### Band gaps of crystals that contain zirconium

Calculations with rSCAN in VASP 6.6.1 provided the band gaps of the 8 crystals that contain zirconium in the table. Structural relaxation was carried out beforehand with PBEsol. The mean atomic mass is not a calculated result but follows directly from the chemical formula.

| crystal | mean atomic mass (u) | band gap (eV) |
|---|---|---|
| Zr2HfTi2N5 (R-3m) | 52.67 | 0.000 |
| ZrHfNi4Si4 (Cmmm) | 61.68 | 0.000 |
| Zr2VRu3Si3 (Amm2) | 68.98 | 0.000 |
| ZrTiPb2S6 (Amm2) | 74.59 | 0.727 |
| Zr2HfTiO8 (Pmm2) | 44.73 | 2.143 |
| ZrTiPb2O6 (P4mm) | 64.95 | 2.757 |
| ZrHfTiPb3O9 (Pm) | 72.21 | 2.908 |
| Ca2ZrTiO6 (Amm2) | 31.52 | 3.226 |

In this set of crystals, the band gap does not follow the mean atomic mass in any clear way. The 4 crystals that contain oxygen have a mean band gap of 2.758 eV, compared with 0.182 eV for the others.

It cannot be concluded from these calculations that all of the crystals can be made. Some have not been realized outside computation.